Below you will find density of states near the Fermi level, work function and surface energy of 15 films that contain titanium. The numbers come from PBEsol calculations run in CP2K.

```
crystal	crystal structure	film	DOS within 0.2 eV of the Fermi level (states/eV per atom)	work function (eV)	surface energy (J/m²)
Hf2TiC3(010)	Cmmm	20.3 Å	0.131	4.525	1.97
HfTi2CN2(010)	Imm2	8.7 Å	0.277	3.069	1.66
ZrTi2WC4(11-20)	R-3m	7.8 Å	0.331	3.970	3.37
HfTi2N3(110)	I4/mmm	6.5 Å	0.359	2.651	1.57
TiTaSi2Ge2(110)	F222	6.3 Å	0.533	4.783	1.96
HfTiN2(11-20)	P-6m2	9.1 Å	0.584	3.828	2.99
TiB(010)	Pnma	9.1 Å	0.613	3.888	3.48
TiTaC2(10-10)	R-3m	5.4 Å	0.626	4.367	4.25
TiPdSi2(010)	P2_1/m	5.3 Å	0.671	4.403	1.63
HfTiSi2(010)	Pmc2_1	10.2 Å	0.682	4.075	2.64
TiMoC(11-20)	P3m1	7.5 Å	0.751	3.553	3.34
HfTi3N2(010)	Amm2	7.0 Å	0.822	3.559	2.43
Ti2NbAl3(10-10)	P-3m1	11.7 Å	0.826	4.218	2.05
TiGeSb(100)	P4/nmm	3.7 Å	0.856	4.462	1.26
HfTiAg(100)	I4mm	4.6 Å	1.426	3.718	2.04
```

We could not find any clear link between density of states near the Fermi level and surface energy in these results. The highest density of states near the Fermi level in the table belongs to HfTiAg(100), at 1.426 states/eV per atom, and the lowest to Hf2TiC3(010), at 0.131 states/eV per atom.